The table below collects the density, mean nearest-neighbour distance and effective hole mass of 12 crystals of space group Imm2, all of them calculated with r2SCAN in VASP.

| crystal | density (g/cm³) | mean nearest-neighbour distance (Å) | hole mass (mₑ) |
|---|---|---|---|
| ZnCdHgTe3 | 6.38 | 2.75 | 0.134 |
| In3AsP2 | 5.00 | 2.57 | 0.122 |
| GaIn4P5 | 4.63 | 2.48 | 0.196 |
| Si3Ge5Sn2 | 4.75 | 2.45 | 0.097 |
| Si4Ge5Sn | 4.37 | 2.42 | 0.147 |
| YSc2AlInN5 | 5.51 | 2.20 | 0.460 |
| YAlInN3 | 6.30 | 2.18 | 0.510 |
| Al2B3As2P3 | 3.47 | 2.11 | 0.275 |
| Ta3N5 | 11.03 | 2.02 | 0.604 |
| Zr2SiSnO8 | 5.56 | 1.91 | 1.726 |
| Ge2N2O | 4.48 | 1.80 | 1.369 |
| BaSi6N8 | 3.86 | 1.78 | 1.686 |

Of the crystals listed, Zr2SiSnO8 has the largest effective hole mass, 1.726 mₑ, and Si3Ge5Sn2 the smallest, at 0.097 mₑ. A tendency can be seen between the two properties, in that a larger mean nearest-neighbour distance usually comes with a smaller effective hole mass. A departure from this tendency is seen for ZnCdHgTe3 and Si3Ge5Sn2. Of the two, ZnCdHgTe3 has the larger mean nearest-neighbour distance, 2.75 Å compared with 2.45 Å, whereas its effective hole mass, 0.134 mₑ, is larger than the 0.097 mₑ of Si3Ge5Sn2. A mean effective hole mass of 0.198 mₑ is found for the 3 crystals that contain phosphorus, and of 0.748 mₑ for the rest.